**A table of densities for crystals of space group I4/mmm**

We calculated the densities of 10 crystals of space group I4/mmm with PBE, using VASP, and collect the results here. Unlike the other columns, the mean atomic mass is taken from the formula rather than calculated.

```
crystal  mean atomic mass (u)  density (g/cm³)
MnAu2                     150             14.7
Nb3Sn                      99              8.7
Sb3O                       95              7.1
Sb2S                       92              5.6
Ga3In2                     88              5.9
Ga2As3                     73              4.4
TaAl4                      58              5.4
YP3                        45              4.2
GeP5                       38              3.4
FeB3                       22              5.4
```

The mean atomic mass and the density tend to move in the same direction here, so crystals with a higher mean atomic mass generally have a higher density. Compare YP3 and FeB3. The mean atomic mass is higher for YP3 (45 u against 22 u), but the density of YP3 is lower (4.2 g/cm³ against 5.4 g/cm³), contrary to the trend. Although YP3 has heavier atoms than FeB3, its density is lower. This is because its volume per atom is larger, 17.96 Å³ compared with 6.77 Å³. The density spans from 3.4 g/cm³ for GeP5 to 14.7 g/cm³ for MnAu2.